**Crystals of two elements and their density and volume per atom**

The table below lists the density and volume per atom of 7 crystals of two elements, as calculated with PBE in VASP. The mean atomic mass is not a result of the calculations. It follows directly from the chemical formula.

| crystal | density (g/cm³) | volume per atom (Å³) | mean atomic mass (u) |
|---|---|---|---|
| SiS5 (F-43m) | 1.87 | 27.9 | 31 |
| NaCl (I4_1md) | 2.08 | 23.3 | 29 |
| CsCl3 (Cu3Au type) | 3.15 | 31.5 | 60 |
| Be2Ge (P3_121) | 3.74 | 13.4 | 30 |
| Cu4Mo (I4/mmm) | 7.19 | 16.2 | 70 |
| Hf3H4 (P4/mmm) | 8.68 | 14.8 | 77 |
| LiRe3 (P6_3/mmc) | 16.84 | 13.9 | 141 |

Of the crystals listed, CsCl3 has the largest volume per atom, 31.5 Å³, and Be2Ge the smallest, 13.4 Å³. As the volume per atom increases, the density mostly decreases. Hf3H4 and Be2Ge form an exception: with volume per atom values of 14.8 Å³ and 13.4 Å³, the density of Hf3H4 (8.68 g/cm³) is higher than that of Be2Ge (3.74 g/cm³). Hf3H4 takes up more volume per atom than Be2Ge, yet it is denser. The reason is that its atoms are heavier on average, at 77 u against 30 u.